# Crystals of three elements: band gaps

For a first look at crystals of three elements, the table shows the band gaps of 10 of them, as calculated with HSE06@PBE in GPAW. The crystal structures themselves come from an earlier relaxation with PBEsol, a separate method. The mean atomic mass in the table is not a result of the calculations. It follows directly from the chemical formula.

```
crystal      structure  band gap (eV)  mean atomic mass (u)
ZnCd7Te8          P3m1          1.462                 117.1
Rb2PtBr6         Fm-3m          2.135                  93.9
Hf2N2O          Cmc2_1          4.471                  80.2
CdPb3F8          Pm-3m          5.604                  73.8
Hf5SiN8           R-3m          2.244                  73.8
SrHfO3          I4/mcm          5.928                  62.8
SrClF     half-Heusler          7.729                  47.4
Mg3Zn2S5          Immm          2.324                  36.4
Y2Si2O7           C2/m          6.692                  31.5
AlGaO3              R3          5.776                  28.9
```

There is a tendency here: a higher mean atomic mass usually goes along with a smaller band gap. SrClF and AlGaO3 go against this. With 47.4 u, SrClF has the higher mean atomic mass (for AlGaO3 it is 28.9 u), but the band gap of SrClF, 7.729 eV, is larger than that of AlGaO3, 5.776 eV.

CdPb3F8 and Mg3Zn2S5 are another exception: CdPb3F8 has the higher mean atomic mass (73.8 u against 36.4 u), yet its band gap is larger than that of Mg3Zn2S5 (5.604 eV against 2.324 eV). On average, the band gap is 5.717 eV for the 4 crystals that contain oxygen and 3.583 eV for the remaining ones. The band gap runs from 1.462 eV for ZnCd7Te8 up to 7.729 eV for SrClF.